Each of the 7 crystals of space group I4/mcm in the table has been treated with PBE+D3(BJ) in CP2K 2026.2, and the band gap and mean nearest-neighbour distance given there are the results of these calculations. Calculations with PBE+D3(BJ) tend to give band gaps smaller than the measured ones.

| crystal | band gap (eV) | mean nearest-neighbour distance (Å) |
|---|---|---|
| Mg5Ge3H | 0.0 | 2.343 |
| Sr5Ge3H | 0.0 | 2.707 |
| KHF2 | 7.0 | 1.557 |
| CdGeS2 | 0.0 | 2.455 |
| NaAuF4 | 2.0 | 2.047 |
| Ca5Ge3H | 0.0 | 2.563 |
| Ba5Ge3H | 0.0 | 2.841 |

Crystals with a larger mean nearest-neighbour distance tend to have a smaller band gap. Of the crystals listed, Ba5Ge3H has the largest mean nearest-neighbour distance, at 2.841 Å, and KHF2 the smallest, at 1.557 Å.